The densities of states near the Fermi level of 11 crystals that contain tantalum appear in the table that follows. They come from calculations with PBE, carried out in SIESTA. It should be borne in mind that the atomic positions and cell shapes come from a prior relaxation with PBEsol. The mean atomic mass is not a result of the calculations. It follows directly from the chemical formula.

```
crystal      structure  DOS within 0.2 eV of the Fermi level (states/eV per atom)  mean atomic mass (u)
Ta3W4             C2/m                                                       0.55                182.60
HfTaC             P3m1                                                       0.92                123.82
TiTa         CsCl type                                                       1.95                114.41
TaWMoP3           Amm2                                                       0.42                 92.28
TiTaCu2           Pmmm                                                       0.94                 88.98
Ta2NbSi3Ge3         C2                                                       0.36                 84.11
Sc3Ta3Al2N2       Amm2                                                       0.55                 75.97
HfTa2O6          P-3m1                                                       0.27                 70.71
ZrTaSi4           F222                                                       0.22                 64.09
Ba2TiTaO6       P4/mmm                                                       0.21                 59.95
TaVBe2C2         P-6m2                                                       0.46                 45.66
```

As a general tendency, where the mean atomic mass is higher, the density of states near the Fermi level is higher too. Compare HfTa2O6 with TaVBe2C2: HfTa2O6 has the higher mean atomic mass, 70.71 u as against 45.66 u, and yet its density of states near the Fermi level (0.27 states/eV per atom) is lower than that of TaVBe2C2 (0.46 states/eV per atom).